## Calculated shear modulus, bulk modulus and volume per atom of crystals that contain selenium

Below are the shear modulus, bulk modulus and volume per atom of 11 crystals that contain selenium. The values come from Stillinger-Weber calculations done in LAMMPS, not from measurement. The mean atomic mass is listed for reference and follows from the formula, not from any calculation.

| crystal | shear modulus (GPa) | mean atomic mass (u) | bulk modulus (GPa) | volume per atom (Å³) |
|---|---|---|---|---|
| Hg4Se3S (Pm) | 20 | 133.9 | 55.4 | 27.345 |
| Cd5Hg3Te6SeS (P1) | 20 | 127.5 | 45.3 | 31.821 |
| Cd2TeSe (P3m1) | 24 | 107.8 | 47.4 | 30.730 |
| ZnHgSe2 (P6_3mc) | 22 | 106.0 | 58.9 | 25.274 |
| Cd2Hg2SeS3 (Cm) | 30 | 100.1 | 60.9 | 25.699 |
| Cd2SeS (Pmn2_1) | 36 | 84.0 | 57.2 | 26.226 |
| Zn3Hg2SeS4 (Imm2) | 23 | 80.5 | 74.4 | 22.402 |
| Zn4Te2SeS (P3m1) | 35 | 78.5 | 86.7 | 24.931 |
| ZnSe (P6_3mc) | 27 | 72.2 | 62.7 | 22.774 |
| Zn4Cd2Se3S3 (Cm) | 35 | 68.3 | 73.3 | 22.889 |
| Zn5CdSe2S4 (Cm) | 33 | 60.5 | 78.5 | 21.692 |

At the top of the range in volume per atom sits Cd5Hg3Te6SeS with 31.821 Å³, and at the bottom Zn5CdSe2S4 with 21.692 Å³. In most cases, the crystal with the larger volume per atom has the lower bulk modulus. Against the tendency, the bulk modulus of Zn4Te2SeS is higher than that of Zn3Hg2SeS4 (86.7 GPa against 74.4 GPa), even though Zn4Te2SeS has the larger volume per atom (24.931 Å³ against 22.402 Å³). The mean volume per atom is 23.327 Å³ among the 6 crystals that contain zinc and 28.364 Å³ among all others.